### Numerical experiment: band gaps of crystals that contain oxygen

LAK calculations in VASP supplied the band gaps of the 16 crystals that contain oxygen in the following table. Geometries were taken from a prior relaxation with PBE. The column of mean atomic mass derives from the formula alone, not from the calculations.

```
crystal     structure  band gap (eV)  mean atomic mass (u)
SiO2         P6_3/mmc          5.538                    20
Al2O3            Ia-3          6.335                    20
Ca2ScVO6         I4/m          1.982                    27
VCoO4            Cmmm          0.000                    29
NbVO4            Cmmm          0.000                    35
HfTi3O8          Cmmm          2.404                    38
BaCaFe2O6      P4/mmm          0.000                    39
La2ScAlO6      P4/mmm          3.513                    45
La2LuAl3O9       Cmmm          3.966                    45
GeSn3O8            P3          2.670                    46
Sr2NbSbO6        Pmm2          0.861                    49
Ca2InAuO4      P4/mmm          0.000                    57
LuGaO3         I4/mcm          4.460                    59
BaTiSnPbO6       Imm2          3.093                    61
La2SO2          P-3m1          3.562                    68
HfTiPb2O6        Pmm2          2.921                    74
```

The 3 crystals that contain aluminium have a mean band gap of 4.605 eV, the remainder one of 2.115 eV. The mean atomic mass and the band gap show no evident connection here.